Results for point defects in crystals that contain tin: substitution energy, change in volume per atom and density of states near the Fermi level

The table lists substitution energy, change in volume per atom and density of states near the Fermi level for 6 point defects in crystals that contain tin, calculated with r2SCAN+SOC in the unnamed code.

```
crystal   crystal structure                      defect  substitution energy (eV)  change in volume (%)  DOS within 0.4 eV of the Fermi level (states/eV per atom)
InNi3Sn2             P6/mmm  Pb-doped, cell of 36 atoms                     0.829                   0.5                                                        0.4
Pd5SnP               P4/mmm  Sb-doped, cell of 28 atoms                     0.606                   0.3                                                        0.4
LiPd2Sn             Heusler  Zn-doped, cell of 32 atoms                     0.426                   0.4                                                        0.4
CuSn              NiAs type  Sb-doped, cell of 32 atoms                     0.081                   0.2                                                        0.3
Mo3Sn                 Pm-3n  Ga-doped, cell of 32 atoms                    -0.957                  -1.1                                                        0.5
Au5Sn                   R32  Zr-doped, cell of 24 atoms                    -1.955                  -0.3                                                        0.3
```

The data show a tendency for substitution energy to increase with change in volume per atom: entries with a larger change in volume per atom mostly have a higher substitution energy. Zn-doped LiPd2Sn and Sb-doped Pd5SnP do not follow this tendency. Zn-doped LiPd2Sn has the larger change in volume per atom (0.4 % against 0.3 %), but its substitution energy is lower (0.426 eV against 0.606 eV). The largest change in volume per atom in the table belongs to Pb-doped InNi3Sn2 (0.5 %), the smallest to Ga-doped Mo3Sn (-1.1 %).

The energies below are for neutral defects and assume that atoms are exchanged with the pure elements.